## Longitudinal speed of sound and lattice parameter c in crystals with the hcp structure

None of the numbers in this table were measured. They are the longitudinal speed of sound and lattice parameter c of 6 crystals with the hcp structure, computed with SevenNet-l3i5 in SevenNet.

```
crystal  longitudinal speed of sound (km/s)   c (Å)
Y                                      3.62  5.7119
Ti                                     5.55  4.6214
Pd                                     4.48  4.5917
Tc                                     5.72  4.4228
Ir                                     4.75  4.4200
Be                                    10.74  3.6143
```

Of all the crystals in the table, Be has the highest longitudinal speed of sound, at 10.74 km/s, and Y has the lowest, at 3.62 km/s. On the whole, the longitudinal speed of sound and the lattice parameter c move in opposite directions: where the longitudinal speed of sound is higher, the lattice parameter c is usually smaller. One exception is Ti. Its longitudinal speed of sound of 5.55 km/s is higher than the 4.48 km/s of Pd, but its lattice parameter c, at 4.6214 Å, is larger than that of Pd, at 4.5917 Å.